Work function and density of states near the Fermi level in a set of films with (010) faces

This entry holds the work function and density of states near the Fermi level of 19 films with (010) faces, as calculated with LDA in VASP. The structures used here come from earlier relaxations with r2SCAN.

| crystal | crystal structure | film | work function (eV) | DOS within 0.2 eV of the Fermi level (states/eV per atom) |
|---|---|---|---|---|
| Cu2SnTe3(010) | Imm2 | 12.9 Å | 4.75 | 0.10 |
| HfTi2CN2(010) | Imm2 | 8.7 Å | 3.41 | 0.30 |
| Cu4Pd(010) | I4/m | 7.3 Å | 4.96 | 0.33 |
| Zr2HfN3(010) | Immm | 6.8 Å | 2.54 | 0.34 |
| MoAsP(010) | Cmc2_1 | 11.5 Å | 4.97 | 0.35 |
| Ta5NbC3N3(010) | Amm2 | 13.6 Å | 4.77 | 0.35 |
| NiSi(010) | Pmmn | 11.4 Å | 5.16 | 0.36 |
| Ta2NbCN2(010) | Amm2 | 18.3 Å | 4.79 | 0.37 |
| PdSn(010) | Pnma | 7.9 Å | 4.59 | 0.42 |
| Zr2NbCN2(010) | Imm2 | 4.5 Å | 3.11 | 0.43 |
| ScZrGa2Ge2(010) | Amm2 | 9.7 Å | 4.30 | 0.47 |
| CoNiSiGe(010) | Pmc2_1 | 5.8 Å | 4.62 | 0.49 |
| TiTaAl2C4(010) | C2/m | 4.6 Å | 4.80 | 0.51 |
| Ni3Sn3Bi(010) | Cm | 10.2 Å | 4.66 | 0.59 |
| TiGe2(010) | Fddd | 4.3 Å | 4.90 | 0.78 |
| TiMo2S4(010) | C2/m | 6.3 Å | 4.98 | 0.84 |
| TiSi(010) | Cmmm | 8.3 Å | 3.85 | 0.88 |
| TaW(010) | Cmme | 6.9 Å | 5.07 | 1.02 |
| TiSiGe(010) | Fdd2 | 6.5 Å | 4.20 | 1.05 |

The work function is largest for NiSi(010), with 5.16 eV, and smallest for Zr2HfN3(010), with 2.54 eV. In this table I see no clear relation between work function and density of states near the Fermi level. The work function hardly separates Cu4Pd(010) (4.96 eV) from TiGe2(010) (4.90 eV), while the density of states near the Fermi level does: 0.33 states/eV per atom compared with 0.78 states/eV per atom.